## Densities of states near the Fermi level, calculated for crystals that contain selenium

This table holds calculated densities of states near the Fermi level for 14 crystals that contain selenium. The method was r2SCAN+rVV10, and the program was the unnamed code. Before these calculations, all structures had been relaxed with rVV10. Unlike the other columns, mean atomic mass is taken from the formula, not calculated.

| crystal | DOS within 0.2 eV of the Fermi level (states/eV per atom) | mean atomic mass (u) |
|---|---|---|
| Hg2SeS (Amm2) | 0.327 | 128.1 |
| Sn2Pb2Te3Se3 (Cm) | 0.336 | 127.2 |
| TaWTeSe3 (P3m1) | 0.471 | 121.6 |
| Ge2Pb2Te3Se3 (Cm) | 0.525 | 117.9 |
| Si2Pb2Te3Se3 (Cm) | 0.251 | 109.0 |
| TaMoTeSe3 (P3m1) | 0.466 | 106.9 |
| TaNbTeSe3 (P3m1) | 0.902 | 106.4 |
| TaWSe3S (P3m1) | 0.408 | 105.6 |
| PtWSe2S2 (C2/m) | 0.448 | 100.2 |
| TaPtSe2S2 (C2/m) | 0.535 | 99.7 |
| NbPtSe2S2 (C2/m) | 0.567 | 85.0 |
| PtMoSeS3 (Pm) | 0.222 | 77.7 |
| Mn2SbPSe6 (R3) | 0.290 | 73.6 |
| CuGeSe2 (P4mm) | 0.323 | 73.5 |

Of all entries, TaNbTeSe3 has the highest density of states near the Fermi level (0.902 states/eV per atom) and PtMoSeS3 the lowest (0.222 states/eV per atom). The table shows no clear tendency connecting density of states near the Fermi level with mean atomic mass. In the series Si2Pb2Te3Se3 0.251 states/eV per atom, Ge2Pb2Te3Se3 0.525 states/eV per atom, Sn2Pb2Te3Se3 0.336 states/eV per atom, one element moves down its group, and the density of states near the Fermi level does not change in one direction.